# Results for crystals that contain tungsten: density of states near the Fermi level and mean nearest-neighbour distance

Here we turn to 11 crystals that contain tungsten. Their density of states near the Fermi level and mean nearest-neighbour distance, as listed in the table, come from calculations with PBEsol performed in VASP.

<table>
<tr><th>crystal</th><th>structure</th><th>DOS within 0.2 eV of the Fermi level (states/eV per atom)</th><th>mean nearest-neighbour distance (Å)</th></tr>
<tr><td>Hf2W</td><td>Fmmm</td><td>1.351</td><td>2.760</td></tr>
<tr><td>K2ZrWSe6</td><td>P4/mmm</td><td>0.481</td><td>2.726</td></tr>
<tr><td>TaW2Mo2</td><td>C2/m</td><td>0.437</td><td>2.718</td></tr>
<tr><td>TiWSi2Ge2</td><td>P4mm</td><td>0.336</td><td>2.658</td></tr>
<tr><td>VW</td><td>Cmmm</td><td>0.861</td><td>2.621</td></tr>
<tr><td>AlNiW4</td><td>R-3m</td><td>0.508</td><td>2.549</td></tr>
<tr><td>TaNbWC3</td><td>P3m1</td><td>0.394</td><td>2.195</td></tr>
<tr><td>WMoN2</td><td>Pmc2_1</td><td>0.412</td><td>2.146</td></tr>
<tr><td>TaWCN</td><td>R3m</td><td>0.317</td><td>2.136</td></tr>
<tr><td>Sc2WN2O2</td><td>P-6m2</td><td>0.335</td><td>2.087</td></tr>
<tr><td>WGeO5</td><td>Amm2</td><td>0.120</td><td>1.862</td></tr>
</table>

The density of states near the Fermi level ranges from 0.120 states/eV per atom for WGeO5 to 1.351 states/eV per atom for Hf2W. Broadly speaking, density of states near the Fermi level and mean nearest-neighbour distance move together: the crystals whose density of states near the Fermi level is higher mostly show a larger mean nearest-neighbour distance. Counter to this trend, the density of states near the Fermi level of VW (0.861 states/eV per atom) is higher than that of K2ZrWSe6 (0.481 states/eV per atom), and yet the mean nearest-neighbour distance of VW (2.621 Å) is smaller than that of K2ZrWSe6 (2.726 Å). A further exception is provided by AlNiW4 and TaW2Mo2. Although AlNiW4 has the higher density of states near the Fermi level (0.508 states/eV per atom against 0.437 states/eV per atom), its mean nearest-neighbour distance is smaller than that of TaW2Mo2 (2.549 Å against 2.718 Å).